For 8 crystals that contain barium, formation energy and density were calculated with PBE, using GPAW. The results are collected below.

<table>
<tr><th>crystal</th><th>formation energy (eV/atom)</th><th>density (g/cm³)</th></tr>
<tr><td>BaSr4Al9 (R-3m)</td><td>-0.261</td><td>3.35</td></tr>
<tr><td>Ba3La2Bi3 (P-4m2)</td><td>-0.597</td><td>6.58</td></tr>
<tr><td>Ba2AgAuBi2 (P-6m2)</td><td>-0.749</td><td>8.10</td></tr>
<tr><td>BaSrBi (Imm2)</td><td>-0.767</td><td>5.54</td></tr>
<tr><td>Ba3SrSb2 (Immm)</td><td>-0.874</td><td>4.79</td></tr>
<tr><td>BaSc2SnO6 (R32)</td><td>-2.632</td><td>5.31</td></tr>
<tr><td>Ba2ClOF (Cmme)</td><td>-2.938</td><td>4.28</td></tr>
<tr><td>BaSrTi2O6 (R3m)</td><td>-3.087</td><td>5.37</td></tr>
</table>

BaSr4Al9 has the highest formation energy in the table (-0.261 eV/atom), and BaSrTi2O6 has the lowest formation energy (-3.087 eV/atom). Knowing the formation energy of a crystal in this table says little about its density. Averaged over the 3 crystals that contain oxygen, the formation energy is -2.886 eV/atom. For the remaining crystals it is -0.650 eV/atom.